The table lists the surface energy, band gap, ionisation energy and mean nearest-neighbour distance of 11 films with (0001) faces. All values were calculated with PBEsol in Quantum ESPRESSO.

| crystal | crystal structure | film | surface energy (J/m²) | band gap (eV) | ionisation energy (eV) | mean nearest-neighbour distance (Å) |
|---|---|---|---|---|---|---|
| ZnSnO3(0001) | R-3 | 4.7 Å | 0.442 | 2.5 | 6.787 | 1.9278 |
| Y2O3(0001) | R-3c | 5.0 Å | 1.419 | 2.1 | 3.407 | 2.0953 |
| Al2O3(0001) | R-3c | 13.0 Å | 1.771 | 4.9 | 6.636 | 1.8187 |
| TiZnO3(0001) | R-3 | 13.8 Å | 0.623 | 3.1 | 6.442 | 1.8908 |
| CdSnO3(0001) | R-3 | 10.0 Å | 0.581 | 1.6 | 6.437 | 2.0846 |
| Bi2O3(0001) | R-3c | 6.9 Å | 0.470 | 2.1 | 4.046 | 2.1764 |
| SrCd2As2(0001) | P-3m1 | 14.7 Å | 0.514 | 0.2 | 4.206 | 2.7618 |
| Sr3CrN3(0001) | P6_3/m | 5.2 Å | 0.668 | 0.4 | 2.319 | 2.0699 |
| InCu3O2(0001) | R-3m | 13.1 Å | 0.098 | 0.2 | 4.302 | 1.9299 |
| ScInO3(0001) | R-3 | 19.2 Å | 1.227 | 3.0 | 6.285 | 2.0608 |
| Sc2O3(0001) | P-3m1 | 11.1 Å | 0.609 | 3.9 | 7.032 | 2.1010 |

On the whole, the band gap is larger in crystals whose ionisation energy is higher. The trend is not without exceptions. InCu3O2(0001) is an exception. Its ionisation energy is higher than that of Y2O3(0001) (4.302 eV against 3.407 eV). Yet its band gap, 0.2 eV, is smaller than that of Y2O3(0001), 2.1 eV.